I calculated the band gaps of 9 crystals of space group Pm-3m that contain selenium with HSE06@PBE, using GPAW, and collected the results in the table below. Before these calculations, the crystal structures were relaxed with PBE. Note on the mean atomic mass: it is derived from the formula, not from the calculations.

```
crystal   mean atomic mass (u)  band gap (eV)
Li8SeS3                     19           3.99
K8Se3S                      48           2.93
Rb8SeS3                     72           2.78
Pb4Se3S                    137           0.68
Ba4Se3O                    100           2.69
Li8Se3O                     26           3.32
Ba4TeSe3                   114           2.59
K8SeS3                      41           3.11
Pb4Te3Se                   161           0.48
```

If I rank the crystals by band gap and then by mean atomic mass, the second ranking is the first one turned around.